Listed are 9 crystals of two elements with their elastic constant C33, elastic constant C44, minimum optical phonon frequency and elastic constant C13, each calculated with PBE in SIESTA.

```
crystal         C33 (GPa)  C44 (GPa)  min. optical phonon at Γ (cm⁻¹)  C13 (GPa)
NiW (R-3m)          436.7         82                            113.8        137
Si3N4 (P6_3/m)      508.2         94                            173.8         94
CuH (wurtzite)      172.8         36                            103.0         93
ScN (P6_3/mmc)      336.8        132                            221.3         88
TaCu (WC type)      284.3         52                            107.6         84
Al3Mo (I4/mmm)      258.4         92                            191.1         79
ZrHf (R-3m)         181.7         33                             64.3         63
Al2S3 (R-3c)        176.7         51                            168.4         53
CdS (wurtzite)       94.2         16                             45.4         45
```

Where the minimum optical phonon frequency is higher, the elastic constant C44 is mostly higher too. A counterexample is Al3Mo, whose minimum optical phonon frequency of 191.1 cm⁻¹ is higher than the 173.8 cm⁻¹ of Si3N4, while its elastic constant C44, 92 GPa, is lower than the 94 GPa found for Si3N4. No crystal in the table exceeds the minimum optical phonon frequency of ScN (221.3 cm⁻¹), and none falls below that of CdS (45.4 cm⁻¹).